For each of 10 films that contain hafnium, we calculated the mean nearest-neighbour distance and surface energy with SevenNet-l3i5+D3(BJ), using SevenNet.

<table>
<tr><th>crystal</th><th>crystal structure</th><th>film</th><th>mean nearest-neighbour distance (Å)</th><th>surface energy (J/m²)</th></tr>
<tr><td>BaLa2HfO6(001)</td><td>P2_1/c</td><td>8.7 Å</td><td>2.179</td><td>1.143</td></tr>
<tr><td>HfPdSi(001)</td><td>Pnma</td><td>15.0 Å</td><td>2.547</td><td>2.643</td></tr>
<tr><td>MgHfTiO5(100)</td><td>C2/m</td><td>10.0 Å</td><td>1.915</td><td>1.585</td></tr>
<tr><td>Ba2HfO4(001)</td><td>I4/mmm</td><td>13.6 Å</td><td>2.281</td><td>0.705</td></tr>
<tr><td>HfTiO4(001)</td><td>P2_1</td><td>15.2 Å</td><td>1.937</td><td>2.689</td></tr>
<tr><td>HfSiO4(110)</td><td>F-43m</td><td>8.8 Å</td><td>1.679</td><td>1.555</td></tr>
<tr><td>ZrHfO4(110)</td><td>I4_1/a</td><td>3.6 Å</td><td>2.009</td><td>1.159</td></tr>
<tr><td>HfO2(010)</td><td>P2_1/c</td><td>7.8 Å</td><td>2.008</td><td>2.628</td></tr>
<tr><td>Hf2N2O(101)</td><td>I4/mmm</td><td>11.2 Å</td><td>2.007</td><td>1.106</td></tr>
<tr><td>HfGeO4(001)</td><td>I4_1/a</td><td>5.3 Å</td><td>1.843</td><td>1.214</td></tr>
</table>

Ba2HfO4(001) and HfTiO4(001) mark the lower and upper limits of the surface energy, with 0.705 J/m² and 2.689 J/m² respectively. Knowing the surface energy of a crystal in this set tells us little about its mean nearest-neighbour distance.